## Films with (10-10) faces: band gap, electron affinity and ionisation energy

The table lists band gap, electron affinity and ionisation energy for 7 films with (10-10) faces. All values were calculated with PBEsol in GPAW.

| crystal | crystal structure | film | band gap (eV) | electron affinity (eV) | ionisation energy (eV) |
|---|---|---|---|---|---|
| CrF3(10-10) | R-3c | 4.3 Å | 1.04 | 5.996 | 7.035 |
| InAs(10-10) | wurtzite | 11.2 Å | 0.58 | 4.310 | 4.885 |
| ZnS(10-10) | P6_3mc | 7.6 Å | 0.98 | 4.138 | 5.116 |
| CsICl2(10-10) | R-3m | 7.2 Å | 2.14 | 3.764 | 5.900 |
| MgZnCdTe3(10-10) | P6_3mc | 7.7 Å | 1.66 | 3.704 | 5.369 |
| SiSn(10-10) | P-3m1 | 7.3 Å, H-capped | 0.90 | 3.689 | 4.587 |
| BaP2C(10-10) | R-3m | 9.0 Å | 0.86 | 3.628 | 4.492 |

- CrF3(10-10) has the largest electron affinity in the table, 5.996 eV. BaP2C(10-10) has the smallest, 3.628 eV.
- Electron affinity and ionisation energy tend to rise together. A larger electron affinity usually comes with a higher ionisation energy.
- Against the trend, InAs(10-10) has a larger electron affinity than CsICl2(10-10), 4.310 eV against 3.764 eV, and an ionisation energy that is lower, 4.885 eV against 5.900 eV.